Crystals of four elements: band gaps

The following 9 crystals of four elements are listed with their band gaps, as calculated in VASP 6.6.1 with r2SCAN0. Geometry relaxation was done separately, with HSE06. Unlike the other values, the mean atomic mass is not computed. It is derived from the formula.

| crystal | mean atomic mass (u) | band gap (eV) |
|---|---|---|
| Ba2HfTiO6 (P4mm) | 59.7 | 5.16 |
| Ba2ZrTiO6 (P4mm) | 51.0 | 5.08 |
| Ba2ZrTiO6 (Cmcm) | 51.0 | 4.90 |
| Zn3Cd2Se4S (R3m) | 76.9 | 2.80 |
| ZnIn2SnP4 (I-42m) | 67.2 | 2.44 |
| ZnIn2SnP4 (Pmm2) | 67.2 | 2.02 |
| InB4Sb4P (I-4) | 67.6 | 1.98 |
| Ga4InSb4P (I-4) | 91.2 | 1.63 |
| ZnIn2SnP4 (Amm2) | 67.2 | 1.51 |

Band gap: maximum 5.16 eV (Ba2HfTiO6), minimum 1.51 eV (ZnIn2SnP4 (Amm2)). Crystals with a higher mean atomic mass mostly have a smaller band gap.

The tendency does not hold for Zn3Cd2Se4S and ZnIn2SnP4 (Amm2). Although the mean atomic mass of Zn3Cd2Se4S (76.9 u) is higher than that of ZnIn2SnP4 (Amm2) (67.2 u), its band gap (2.80 eV) is larger than that of ZnIn2SnP4 (Amm2) (1.51 eV). Of the crystals listed, 3 contain oxygen. Their mean band gap is 5.05 eV, against 2.06 eV for the others.